### Effective electron mass and band gap of crystals of space group Pm

The table lists effective electron mass and band gap for 9 crystals of space group Pm, calculated with PBEsol in SIESTA. Unlike the other values, the mean atomic mass is not computed. It is derived from the formula.

\begin{tabular}{lrrr}
\hline
crystal & mean atomic mass (u) & electron mass (mₑ) & band gap (eV) \\
\hline
Li4Hg2SiGeO8 & 41.10 & 0.338 & 1.5 \\
NbV3O10 & 28.98 & 1.172 & 1.3 \\
ZrZnAl2N4 & 33.32 & 0.342 & 2.5 \\
GaAl3N4 & 25.84 & 0.292 & 3.6 \\
SiGeSn4N8 & 49.12 & 0.181 & 0.9 \\
Li4H8IBr2ClO4 & 21.10 & 0.371 & 4.2 \\
YGaIn2N4 & 55.54 & 0.122 & 0.7 \\
ZnBe2CdO4 & 32.48 & 0.301 & 1.4 \\
Mg2ZnCdO4 & 36.30 & 0.236 & 1.4 \\
\hline
\end{tabular}

Li4H8IBr2ClO4 has the largest band gap in the table (4.2 eV), YGaIn2N4 the smallest (0.7 eV). In most cases, the higher the mean atomic mass, the smaller the band gap. Li4Hg2SiGeO8 and NbV3O10 depart from this. The mean atomic mass of Li4Hg2SiGeO8 is higher (41.10 u against 28.98 u), but its band gap is larger (1.5 eV against 1.3 eV).